### Table of maximum zone-centre phonon frequency without LO shift, mean nearest-neighbour distance and minimum optical phonon frequency for crystals of space group C2/m that contain oxygen

The 11 crystals of space group C2/m that contain oxygen in the table are listed with their maximum zone-centre phonon frequency without LO shift, mean nearest-neighbour distance and minimum optical phonon frequency. These were obtained from calculations with r2SCAN in the unnamed plane-wave code.

\begin{tabular}{lrrr}
\hline
crystal & max. phonon at Γ, no LO shift (cm⁻¹) & mean nearest-neighbour distance (Å) & min. optical phonon at Γ (cm⁻¹) \\
\hline
ZrTiO4 & 852 & 1.91 & 110 \\
Sc2O3 & 677 & 2.03 & 104 \\
MgNb2O6 & 871 & 1.87 & -91 \\
BaSnP2O8 & 1187 & 1.68 & 55 \\
MgTiO3 & 849 & 1.89 & 132 \\
Na2CO3 & 1458 & 1.66 & -58 \\
Ga2O3 & 762 & 1.86 & 111 \\
ThHf2O6 & 729 & 2.06 & 97 \\
Ca2Nb2O7 & 879 & 1.94 & 81 \\
Sr2Sb2S3O2 & 647 & 2.33 & -72 \\
Pb2SO5 & 1092 & 1.79 & 36 \\
\hline
\end{tabular}

The mean nearest-neighbour distance tends to fall as the maximum zone-centre phonon frequency without LO shift rises. An exception: Ca2Nb2O7, with a higher maximum zone-centre phonon frequency without LO shift than Ga2O3 (879 cm⁻¹ against 762 cm⁻¹), has a mean nearest-neighbour distance of 1.94 Å, which is larger than the 1.86 Å of Ga2O3. Convention: a minus sign on a phonon frequency marks it as imaginary. Any such value means that the structure, as given, is not stable.